**Computed change in volume per atom, distance to the site's neighbours and substitution energy of selected lead-doped crystals that contain indium**

Listed here are 9 lead-doped crystals that contain indium with their change in volume per atom, distance to the site's neighbours and substitution energy. The values were calculated with PET-OMat-S, using UPET.

| crystal | crystal structure | defect | change in volume (%) | mean distance to neighbours (Å) | substitution energy (eV) |
|---|---|---|---|---|---|
| Ti3In | P6_3/mmc | Pb-doped, cell of 24 atoms | 0.4 | 2.9844 | 0.3 |
| GaIn2AsP2 | P3m1 | Pb-doped, cell of 36 atoms | 1.1 | 2.6781 | 1.3 |
| In4Sb3As | P-43m | Pb-doped, cell of 32 atoms | 1.1 | 2.9356 | 0.7 |
| GaIn2As2P | P3m1 | Pb-doped, cell of 24 atoms | 1.6 | 2.7243 | 1.0 |
| Ba2In2O5 | Ima2 | Pb-doped, cell of 36 atoms | 1.6 | 2.3044 | 1.7 |
| AlGaIn2O6 | P-6m2 | Pb-doped, cell of 30 atoms | 2.1 | 2.3562 | 2.4 |
| YSc2InN4 | I4/mmm | Pb-doped, cell of 32 atoms | 2.3 | 2.4928 | 6.0 |
| Al3Ga2InAs6 | Pm | Pb-doped, cell of 24 atoms | 3.2 | 2.7679 | 1.3 |
| InGaZnO4 | R3m | Pb-doped, cell of 28 atoms | 4.8 | 2.1906 | 3.7 |

The distance to the site's neighbours ranges from 2.1906 Å for Pb-doped InGaZnO4 to 2.9844 Å for Pb-doped Ti3In. There is a general tendency for the substitution energy to be lower in crystals with a larger distance to the site's neighbours. One exception is Pb-doped YSc2InN4: its distance to the site's neighbours of 2.4928 Å is larger than the 2.3044 Å of Pb-doped Ba2In2O5, but its substitution energy, 6.0 eV, is higher than that of Pb-doped Ba2In2O5, 1.7 eV. Averaged over the 3 crystals that contain oxygen, the distance to the site's neighbours is 2.2837 Å. The remaining crystals average 2.7639 Å.

The defects are neutral, and their energies are for atoms exchanged with the pure elements.